Bulk modulus and density of crystals that contain mercury

The bulk modulus and density shown here for 15 crystals that contain mercury were obtained by calculation, with SevenNet-0 as the method and SevenNet as the program. The column for mean atomic mass is determined by the formula alone, not by the calculations.

```
crystal                    mean atomic mass (u)  bulk modulus (GPa)  density (g/cm³)
TaHgO3 (cubic perovskite)                  85.9               175.0             10.9
Zr4Cu4HgGe (Cmmm)                          89.2               136.2              8.5
ZnIn4HgO8 (F-43m)                          60.9               125.7              7.2
LaNiHgSi (Cmmm)                           106.6                81.3              8.4
Be3HgSe2S2 (P3m1)                          56.2                59.9              5.0
ZnCd2HgS4 (Cm)                             77.4                53.6              5.2
Li2CuHgSb2 (P3m1)                          86.9                51.9              6.8
Cd3Hg3Se2S4 (Cm)                          102.1                47.1              6.1
Cd3HgSe2S2 (P3m1)                          95.0                46.4              5.6
HgCdSe2 (P3m1)                            117.7                42.7              6.4
Ag2HgSiTe4 (I-42m)                        119.4                38.0              6.1
Ca2Hg3Sn (R-3m)                           133.4                37.8              8.1
Zn3Cd6HgTe8Se2 (C2)                       112.5                36.3              5.7
NaCuHg (P-6m2)                             95.7                23.8              7.4
HgSn3Te3Se (Amm2)                         127.3                22.1              6.7
```

As a rule, though not a strict one, the crystals with a higher mean atomic mass are those with a lower bulk modulus. The tendency does not always hold. For HgCdSe2 the mean atomic mass is 117.7 u, for NaCuHg it is 95.7 u. The bulk modulus of HgCdSe2 is 42.7 GPa, which is higher than the 23.8 GPa of NaCuHg. Compare TaHgO3 with Li2CuHgSb2. The mean atomic mass is almost equal (85.9 u against 86.9 u), while the bulk modulus is 175.0 GPa for the one and 51.9 GPa for the other.